For 6 crystals that contain tellurium, the mean nearest-neighbour distance, Debye temperature and band gap were calculated with PBEsol in VASP 6.6.1. The values are collected in the following table.

```
crystal    structure  mean nearest-neighbour distance (Å)  elastic Debye temperature (K)  band gap (eV)
MgNi2Te3      P6_322                               2.6851                            224            0.0
Mg2TeSe        I-42d                               2.6322                            208            2.3
Zn4TeSeS2      P-42m                               2.3959                            286            1.1
SrPdTe        I4_1md                               2.8729                            208            0.0
Cd3TeSe2       P-3m1                               2.8510                            226            0.0
SnPbTe2         R-3m                               3.1675                            205            0.2
```

The Debye temperature ranges from 205 K for SnPbTe2 to 286 K for Zn4TeSeS2. For most pairs of crystals, the one with the higher Debye temperature has the smaller mean nearest-neighbour distance. One counterexample is Cd3TeSe2, whose Debye temperature of 226 K is higher than that of Mg2TeSe (208 K). Its mean nearest-neighbour distance of 2.8510 Å is nevertheless larger than the 2.6322 Å found for Mg2TeSe. The mean nearest-neighbour distance of Mg2TeSe is 2.6322 Å and that of SnPbTe2 is 3.1675 Å, a clear difference, even though their Debye temperature is nearly equal at 208 K and 205 K.